Below are 6 crystals of three elements. For each, the density, band gap and volume per atom were calculated with r2SCAN+D3(BJ)-ATM, using the unnamed code.

| crystal | structure | density (g/cm³) | band gap (eV) | volume per atom (Å³) |
|---|---|---|---|---|
| CuIrW2 | Pmm2 | 18.122 | 0.000 | 14.28 |
| CuBiH4 | Cmmm | 6.889 | 0.000 | 11.11 |
| WSnS4 | P-6m2 | 5.871 | 0.154 | 20.31 |
| In4As3P | Cmm2 | 5.406 | 0.371 | 27.45 |
| CuBiCl4 | C2/m | 4.493 | 0.844 | 25.52 |
| Sn2CO6 | C222 | 3.920 | 2.394 | 16.26 |

The band gap and the density tend to move in opposite directions. Where the band gap is larger, the density is mostly lower.